Using UPET with PET-OMAD-S, I calculated the density and lattice parameter a of 6 crystals of space group P312 that contain oxygen, and these are the values. The mean atomic mass is taken from the formula and is not an output of the calculations.

| crystal | mean atomic mass (u) | density (g/cm³) | a (Å) |
|---|---|---|---|
| ScGaCu2O4 | 38 | 5.41 | 5.350 |
| SrBiAsO6 | 52 | 6.03 | 5.265 |
| PbSbAsO6 | 56 | 6.66 | 5.154 |
| LiPtClO6 | 37 | 5.83 | 4.865 |
| LiPdClO6 | 27 | 4.31 | 4.823 |
| LiNiClO6 | 22 | 3.80 | 4.610 |

ScGaCu2O4 has the largest lattice parameter a in the table (5.350 Å), and LiNiClO6 has the smallest lattice parameter a (4.610 Å). As a tendency, I see a higher mean atomic mass in the crystals whose lattice parameter a is larger. One exception is ScGaCu2O4: its lattice parameter a is larger than that of PbSbAsO6 (5.350 Å against 5.154 Å), yet its mean atomic mass is lower (38 u against 56 u). In the series LiNiClO6 4.610 Å, LiPdClO6 4.823 Å, LiPtClO6 4.865 Å, where one element moves down a group, the lattice parameter a rises at each step.